Below are the minimum direct gap, mean nearest-neighbour distance and formation energy of 8 crystals of space group Pmm2 that contain phosphorus, obtained from PBEsol calculations in GPAW. The mean atomic mass is independent of the calculations, being determined by the formula. Not all of these crystals need be realizable, since calculations of this kind do not address synthesis, and some exist only on paper.

```
crystal     minimum direct gap (eV)  mean atomic mass (u)  mean nearest-neighbour distance (Å)  formation energy (eV/atom)
GaInAsP                       0.268                 72.61                               2.4597                     −0.2569
Al3BAs2P2                     0.571                 37.94                               2.2831                     −0.2604
Al4Sb3P                       0.592                 63.02                               2.5237                     −0.2035
Al8SbAs6P                     0.898                 51.13                               2.4500                     −0.3942
ScAlAsP                       1.251                 44.46                               2.4531                     −0.6176
Al5InAs4P2                    1.276                 50.95                               2.4379                     −0.4211
Al3GaAs2P2                    1.353                 45.31                               2.4017                     −0.4567
Al8AsP7                       1.357                 31.72                               2.3751                     −0.5561
```

The formation energy ranges from −0.6176 eV/atom for ScAlAsP to −0.2035 eV/atom for Al4Sb3P. Crystals with a higher formation energy tend to have a smaller minimum direct gap. Compared with ScAlAsP, Al3GaAs2P2 has a higher formation energy (−0.4567 eV/atom against −0.6176 eV/atom) but a larger minimum direct gap (1.353 eV against 1.251 eV), contrary to the trend.